Calculated band gap, volume per atom and formation energy for crystals that contain zinc

We calculated band gap, volume per atom and formation energy for 10 crystals that contain zinc with PBEsol, using Quantum ESPRESSO, and put the results in the table below.

```json
[
  {"crystal": "Zn2Co3Ni3C2 (R-3m)", "band gap (eV)": 0.0, "volume per atom (Å³)": 10.11, "formation energy (eV/atom)": -0.0729},
  {"crystal": "ZnSiS3 (Cc)", "band gap (eV)": 2.4, "volume per atom (Å³)": 20.29, "formation energy (eV/atom)": -0.6755},
  {"crystal": "Zn5TeSe3S (Imm2)", "band gap (eV)": 1.0, "volume per atom (Å³)": 22.72, "formation energy (eV/atom)": -0.6164},
  {"crystal": "MgZn3Hg2S6 (Cm)", "band gap (eV)": 0.9, "volume per atom (Å³)": 21.65, "formation energy (eV/atom)": -0.6857},
  {"crystal": "SrTiZnNi2 (Amm2)", "band gap (eV)": 0.0, "volume per atom (Å³)": 17.70, "formation energy (eV/atom)": 0.0118},
  {"crystal": "Zn5Cd2Te7 (R3m)", "band gap (eV)": 0.8, "volume per atom (Å³)": 29.69, "formation energy (eV/atom)": -0.3644},
  {"crystal": "Zn2Al2GaInO8 (C2/m)", "band gap (eV)": 2.5, "volume per atom (Å³)": 10.48, "formation energy (eV/atom)": -2.1751},
  {"crystal": "ZnSnO3 (Amm2)", "band gap (eV)": 0.4, "volume per atom (Å³)": 16.64, "formation energy (eV/atom)": -1.3476},
  {"crystal": "ZnHgTeSe (P3m1)", "band gap (eV)": 0.0, "volume per atom (Å³)": 28.31, "formation energy (eV/atom)": -0.3101},
  {"crystal": "ZnSiAsP (P3m1)", "band gap (eV)": 0.0, "volume per atom (Å³)": 20.23, "formation energy (eV/atom)": -0.1517}
]
```

The highest formation energy in the table belongs to SrTiZnNi2, at 0.0118 eV/atom, and the lowest to Zn2Al2GaInO8, at -2.1751 eV/atom. Crystals with a higher formation energy mostly have a smaller band gap. One exception is Zn5TeSe3S against ZnSnO3: Zn5TeSe3S has the higher formation energy (-0.6164 eV/atom versus -1.3476 eV/atom), but its band gap is larger, 1.0 eV versus 0.4 eV.